The table below lists the ionisation energy and electron affinity of 14 sheets that contain hafnium. All values were calculated with r2SCAN+rVV10 in VASP 6.6.1. All structures were taken from an earlier relaxation with r2SCAN+D3(BJ).

| crystal | form | ionisation energy (eV) | electron affinity (eV) |
|---|---|---|---|
| HfSnS4 | single layer | 6.92 | 6.22 |
| Zr2HfSnS8 | 2 layers | 6.85 | 5.61 |
| ZrHf2TiS8 | 2 layers | 6.57 | 5.65 |
| HfSnSe2S2 | single layer | 6.48 | 6.20 |
| ZrHf3Se3S5 | single layer | 6.24 | 5.18 |
| HfSeS | 3 layers | 6.17 | 5.07 |
| ZrHf2Se6 | single layer | 5.93 | 5.04 |
| ZrHfSe4 | 2 layers | 5.93 | 5.14 |
| ZrHf3Se8 | 2 layers | 5.91 | 5.08 |
| ZrHf4Se10 | 2 layers | 5.90 | 5.09 |
| HfSe2 | 3 layers | 5.89 | 5.03 |
| HfTiSe2S2 | single layer | 5.88 | 5.47 |
| Hf2TeSe2S | 2 layers | 5.24 | 4.90 |
| HfTeS | 2 layers | 5.06 | 4.94 |

Among the crystals in the table, HfSnS4 has the largest electron affinity (6.22 eV) and Hf2TeSe2S has the smallest electron affinity (4.90 eV). In most cases, a larger electron affinity goes together with a higher ionisation energy. The trend does not hold for HfTiSe2S2 and HfSeS. Although HfTiSe2S2 has the larger electron affinity of the two (5.47 eV against 5.07 eV), its ionisation energy is lower than that of HfSeS (5.88 eV against 6.17 eV).